We computed the shear modulus and Debye temperature of 13 crystals of space group C2/m with PBE in the unnamed code. The values are listed below.

```
crystal       shear modulus (GPa)  elastic Debye temperature (K)
Na2FeCoF6                    22.0                         351.41
Cd2Sb2O7                     22.6                         271.53
Zn2Cd2SiGeS8                 23.5                         291.50
V2Cd2O7                      26.3                         330.27
Pb6Te2SeS3                   26.3                         196.93
CuAgPd2                      47.2                         286.26
ZnWO3                        48.9                         355.20
TiNbMo2                      55.0                         337.65
MgGeO3                       66.8                         583.83
NiCu2Pt                      69.4                         337.79
Sc4AlInN6                   127.6                         744.55
Sc4GaN5                     128.2                         766.48
YAl5N6                      144.7                         885.22
```

Of all entries, YAl5N6 shows the highest shear modulus, at 144.7 GPa, while Na2FeCoF6 shows the lowest shear modulus, at 22.0 GPa. Looking down the table, one sees that the Debye temperature mostly follows the shear modulus: crystals with a higher shear modulus usually have a higher Debye temperature. CuAgPd2 is an exception to this trend: its shear modulus is higher than that of Na2FeCoF6 (47.2 GPa against 22.0 GPa), yet its Debye temperature is lower (286.26 K against 351.41 K). Averaged over the 3 crystals that contain nitrogen, the shear modulus is 133.5 GPa. For the others, the mean is 40.8 GPa.